## A table of point defects in crystals that contain phosphorus with their maximum gap near the Fermi level, defect formation energy and maximum shift of a host atom

The table below lists the maximum gap near the Fermi level, defect formation energy and maximum shift of a host atom of 8 point defects in crystals that contain phosphorus, all calculated with r2SCAN in the unnamed code.

| crystal | crystal structure | defect | max. gap near the Fermi level (eV) | defect formation energy (eV) | max. shift of a host atom (Å) |
|---|---|---|---|---|---|
| Al4Ga4As3P5 | Cm | As-on-P antisite (site 1 of 5), cell of 32 atoms | 1.582 | 0.166 | 0.073 |
| AlGaSbP | Cm | P-on-Sb antisite, −1.5% biaxial strain in the (10-10) plane, cell of 36 atoms | 0.690 | -1.008 | 0.216 |
| AlIn3P4 | P-43m | Li interstitial, cell of 33 atoms | 1.700 | 0.541 | 0.077 |
| GaIn2P3 | P3m1 | P vacancy (site 6 of 6), cell of 35 atoms | 0.273 | 3.634 | 0.612 |
| AlGa5As3P3 | Pm | F interstitial, cell of 25 atoms | 1.537 | -1.954 | 0.320 |
| In6As5P | Cm | P-on-As antisite (site 4 of 5), cell of 36 atoms | 0.235 | 0.060 | 0.066 |
| Al2GaAs2P | P3m1 | P-on-Ga antisite, cell of 24 atoms | 0.327 | 2.765 | 0.080 |
| Ca3Zn2Cu2P4 | P-3m1 | Ca-on-Zn antisite, cell of 44 atoms | 0.220 | -0.125 | 0.177 |

For these crystals, the maximum gap near the Fermi level does not rise or fall in any regular way with the maximum shift of a host atom. We consider neutral defects only, with energies for atoms exchanged with the pure elements.